## Density, band gap and volume per atom of crystals of space group Pmmm that contain oxygen

For 10 crystals of space group Pmmm that contain oxygen we calculated the density, band gap and volume per atom with PBEsol in Quantum ESPRESSO, and the results are gathered in the table below. While the other values are calculated, the mean atomic mass is read off from the composition given by the formula.

```
crystal     density (g/cm³)  band gap (eV)  volume per atom (Å³)  mean atomic mass (u)
HfWO4                 10.04           0.00                11.752                  71.1
TaNbO4                 8.05           0.00                11.615                  56.3
TiNbW2O8               8.01           0.00                11.001                  53.0
ZrHf2SnO8              7.75           2.38                12.414                  57.9
HfNb3O8                6.81           0.00                11.897                  48.8
GeSnO4                 6.49           0.68                10.896                  42.6
BaMgZrHfO6             6.31           2.03                13.867                  52.7
SiGe2SnO8              5.94           1.58                 9.784                  35.0
Zr2SiSnO8              5.52           1.65                11.461                  38.1
Na3InO2                3.47           0.00                17.195                  36.0
```

Crystals with a higher density mostly have a higher mean atomic mass as well, although the trend is not strict. TaNbO4 and ZrHf2SnO8 break the pattern: TaNbO4 has the higher density of the two (8.05 g/cm³ versus 7.75 g/cm³), and still its mean atomic mass (56.3 u) is lower than that of ZrHf2SnO8 (57.9 u). Although the atoms of ZrHf2SnO8 are heavier, it is the less dense of the two because they take up more room, with a volume per atom of 12.414 Å³ against 11.615 Å³ for TaNbO4. Since density is the mean atomic mass divided by the volume per atom, this explains the difference.